Calculations with PBEsol in the unnamed code gave the maximum shift of a host atom, maximum gap near the Fermi level and defect formation energy of 11 sulfur vacancies. The table below shows the results.

```
crystal     crystal structure                                                                                          defect  max. shift of a host atom (Å)  max. gap near the Fermi level (eV)  defect formation energy (eV)
ZnGa2S4                   I-4                                                                     S vacancy, cell of 34 atoms                          0.528                                2.22                           2.7
CdS                       R3m                           S vacancy, −0.75% biaxial strain in the (111) plane, cell of 31 atoms                          0.568                                1.74                           1.4
Hg4TeS3                 P-43m                                                                     S vacancy, cell of 31 atoms                          0.792                                0.46                           1.0
ZrHf2SeS5                   –                                                S vacancy (site 1 of 3), sheet, cell of 35 atoms                          0.399                                1.14                           3.2
Mg2SnS3                  Immm                                                       S vacancy (site 1 of 2), cell of 29 atoms                          0.384                                0.49                           2.9
SiSnSe2S2                  C2                              S vacancy, +3% biaxial strain in the (001) plane, cell of 29 atoms                          0.625                                1.51                           1.6
SrSnS3                   Pnma                                                      S vacancy (next to 2 Sn), cell of 39 atoms                          0.469                                0.34                           1.6
InAgS2                   Fdd2                              S vacancy, −1% biaxial strain in the (110) plane, cell of 31 atoms                          0.895                                0.69                           1.9
Cs4Au6S5                 P31m                                                       S vacancy (3-fold site), cell of 29 atoms                          0.496                                2.03                           1.6
Zn3Be2SeS4                R3m                                                       S vacancy (site 4 of 4), cell of 39 atoms                          0.393                                0.79                           3.7
Zn3CdSe2S2                 Cm  S vacancy (next to 3 Cd and 1 Zn), +2.4% biaxial strain in the (11-20) plane, cell of 31 atoms                          0.493                                1.12                           2.7
```

- The maximum shift of a host atom and the defect formation energy tend to move in opposite directions. A larger maximum shift of a host atom usually goes with a lower defect formation energy.
- The S vacancy in ZnGa2S4 goes against this tendency when set beside the S vacancy in SrSnS3. Its maximum shift of a host atom is larger (0.528 Å against 0.469 Å). Its defect formation energy is higher (2.7 eV against 1.6 eV).
- A similar maximum shift of a host atom does not mean a similar defect formation energy. The S vacancy in Cs4Au6S5 and the S vacancy in Zn3CdSe2S2 have a maximum shift of a host atom of 0.496 Å and 0.493 Å, but a defect formation energy of 1.6 eV and 2.7 eV.
- Averaged over the 3 crystals that contain zinc, the defect formation energy is 3.0 eV. Averaged over the others, it is 1.9 eV.

All defects here are neutral, and their energies refer to atoms exchanged with the pure elements.